**Defect formation energy, outward shift of the neighbours and maximum shift of a host atom calculated for indium vacancies**

Listed below are the defect formation energy, outward shift of the neighbours and maximum shift of a host atom of 11 indium vacancies. The values were calculated with SevenNet 0.13.0 at the SevenNet-l3i5 level.

| crystal | crystal structure | defect | defect formation energy (eV) | mean outward shift of neighbours (Å) | max. shift of a host atom (Å) |
|---|---|---|---|---|---|
| InAg6Sn | P4/mmm | In vacancy, cell of 31 atoms | 0.8 | -0.05 | 0.09 |
| GaIn2Sb3 | P3m1 | In vacancy (site 2 of 2), cell of 23 atoms | 1.0 | -0.32 | 0.33 |
| InAgAu3 | P3m1 | In vacancy, cell of 29 atoms | 1.4 | -0.04 | 0.41 |
| In5AsP4 | R3m | In vacancy (site 5 of 5), cell of 29 atoms | 2.8 | -0.21 | 0.32 |
| AlInCu2O4 | P-3m1 | In vacancy, cell of 31 atoms | 5.0 | 0.06 | 0.20 |
| ScInCu2O4 | P-3m1 | In vacancy, cell of 31 atoms | 5.6 | 0.14 | 0.25 |
| Ga3In5N8 | P-4 | In vacancy (site 4 of 4), cell of 31 atoms | 5.9 | 0.11 | 0.13 |
| Ba2In2O5 | Ima2 | In vacancy (6-fold site), cell of 35 atoms | 6.4 | 0.18 | 0.36 |
| AlInO3 | R32 | In vacancy, cell of 39 atoms | 6.7 | 0.11 | 0.49 |
| ScInO3 | R-3 | In vacancy, cell of 39 atoms | 7.1 | 0.18 | 0.19 |
| ZnIn4CdO8 | F-43m | In vacancy, cell of 27 atoms | 8.0 | 0.20 | 0.27 |

For the crystals considered here, defect formation energy and maximum shift of a host atom vary largely independently of each other. The upper end of the maximum shift of a host atom range is occupied by the In vacancy in AlInO3 (0.49 Å) and the lower end by the In vacancy in InAg6Sn (0.09 Å).